The table gives calculated band gap and shear modulus for 17 crystals of space group Fm-3m. The calculations were done in Quantum ESPRESSO at the PBEsol level. The mean atomic mass in the table is not a calculated result, since it follows directly from the formula.

| crystal | band gap (eV) | mean atomic mass (u) | shear modulus (GPa) |
|---|---|---|---|
| RbW3 | 0.00 | 159.2 | 49.16 |
| CrW3 | 0.00 | 150.9 | 144.21 |
| BaSr3 | 0.00 | 100.0 | 6.51 |
| Nb3In | 0.00 | 98.4 | 9.77 |
| ZnWPb2O6 | 2.61 | 76.0 | 48.15 |
| TiSnPb2O6 | 2.60 | 67.7 | 50.14 |
| Ba2PdWO6 | 0.00 | 66.1 | 17.10 |
| BaNb2PbO6 | 0.00 | 62.6 | 66.30 |
| NbV3 | 0.00 | 61.4 | 28.58 |
| Cs2NaYCl6 | 5.04 | 59.0 | 11.35 |
| Ca6Sb2AsN | 0.55 | 57.3 | 33.43 |
| SrGe2PbO6 | 0.00 | 53.6 | 118.82 |
| Sc6InSnB2 | 0.00 | 52.5 | 68.73 |
| Ba2ZrTiO6 | 2.37 | 51.0 | 105.31 |
| Na2TaNbO6 | 1.93 | 41.6 | 112.33 |
| Ca2RuH6 | 2.37 | 20.8 | 43.96 |
| Ca2FeH6 | 1.30 | 15.8 | 46.89 |

- We looked for a link between the shear modulus and the mean atomic mass, but in this table there is no clear one.
- RbW3 (49.16 GPa) and TiSnPb2O6 (50.14 GPa) hardly differ in shear modulus. Their mean atomic masses, however, are 159.2 u and 67.7 u.
- Looking at the shear modulus, the two ends are CrW3 (144.21 GPa) and BaSr3 (6.51 GPa).